### Data set of crystals of three elements with mean nearest-neighbour distance and density

Listed below are the mean nearest-neighbour distance and density of 12 crystals of three elements, as calculated with rev-vdW-DF2 in VASP 6.6.1. No calculation is needed for the mean atomic mass, which follows from the formula alone.

| crystal | structure | mean atomic mass (u) | mean nearest-neighbour distance (Å) | density (g/cm³) |
|---|---|---|---|---|
| PHF2 | P2_12_12_1 | 17.49 | 1.53 | 2.250 |
| Ge3Bi2O9 | P6_3/m | 55.70 | 1.82 | 6.140 |
| HfSi2C3 | P3m1 | 45.12 | 1.88 | 6.411 |
| BaGeH4 | P4/nmm | 35.67 | 2.13 | 4.412 |
| GePb7O8 | Cm | 103.19 | 2.19 | 9.229 |
| BaSn2O3 | P4/nmm | 70.46 | 2.29 | 5.229 |
| Al2PI | P-6m2 | 52.96 | 2.53 | 3.253 |
| ZnHgSe2 | R3m | 105.98 | 2.53 | 6.657 |
| Ge3Se5S | P3m1 | 71.65 | 2.56 | 5.307 |
| CrSnTe3 | R-3 | 110.70 | 2.77 | 6.239 |
| Sn2TeSe3 | P3m1 | 100.32 | 2.84 | 6.073 |
| SnPb3S4 | Pmm2 | 108.57 | 2.88 | 6.903 |

Sorting by mean atomic mass brings out a trend: the density is mostly higher where the mean atomic mass is higher, even if not in every case. One exception is Ge3Se5S: its mean atomic mass is higher than that of HfSi2C3 (71.65 u against 45.12 u), yet its density is lower, at 5.307 g/cm³ against 6.411 g/cm³. More room per atom makes Ge3Se5S less dense than HfSi2C3, despite its heavier atoms. The volume per atom is 22.418 Å³ for Ge3Se5S and 11.686 Å³ for HfSi2C3. With a mean atomic mass of 110.70 u against 103.19 u for GePb7O8, CrSnTe3 has the higher mean atomic mass of the two. Here too the tendency fails, since the density of CrSnTe3 (6.239 g/cm³) is lower than that of GePb7O8 (9.229 g/cm³). Because density is mean atomic mass over volume per atom, CrSnTe3 can be less dense than GePb7O8 while having the heavier atoms. Each atom of CrSnTe3 occupies 29.465 Å³, whereas in GePb7O8 it occupies 18.567 Å³. A mean density of 6.866 g/cm³ is found for the 3 crystals that contain oxygen, and one of 5.278 g/cm³ for all others.